For this comparison I took 8 crystals that contain germanium and calculated their elastic constant C13, band gap and volume per atom with r2SCAN, using GPAW 26.7.0.

```
crystal  structure  C13 (GPa)  band gap (eV)  volume per atom (Å³)
GeSnSe2     P4/mmm       10.5           0.00                 24.72
GeSnS2      P4/mmm       15.9           0.00                 22.10
GeSnTe2     P4/mmm       -0.4           0.00                 29.39
ZnGeAs2      I-42d       50.9           0.62                 22.47
CdGeP2       I-42d       58.9           1.21                 22.47
ZnGeP2       I-42d       60.7           1.43                 19.89
GeS2        P3_121       13.2           2.26                 23.36
GeS2         I-42d       25.1           2.95                 24.15
```

The elastic constants C13 range from -0.4 GPa for GeSnTe2 up to 60.7 GPa for ZnGeP2. I see a general tendency for the elastic constant C13 to be lower when the volume per atom is larger. It is a tendency, not a law. The rule does not hold for ZnGeAs2 compared with GeSnS2. Its volume per atom is larger (22.47 Å³ versus 22.10 Å³), but its elastic constant C13 is higher (50.9 GPa versus 15.9 GPa). GeSnS2 and ZnGeAs2 have almost the same volume per atom, 22.10 Å³ and 22.47 Å³, but clearly different elastic constants C13: 15.9 GPa and 50.9 GPa. The elastic constant C13 decreases step by step as one element moves down its group: GeSnS2 15.9 GPa, GeSnSe2 10.5 GPa, GeSnTe2 -0.4 GPa.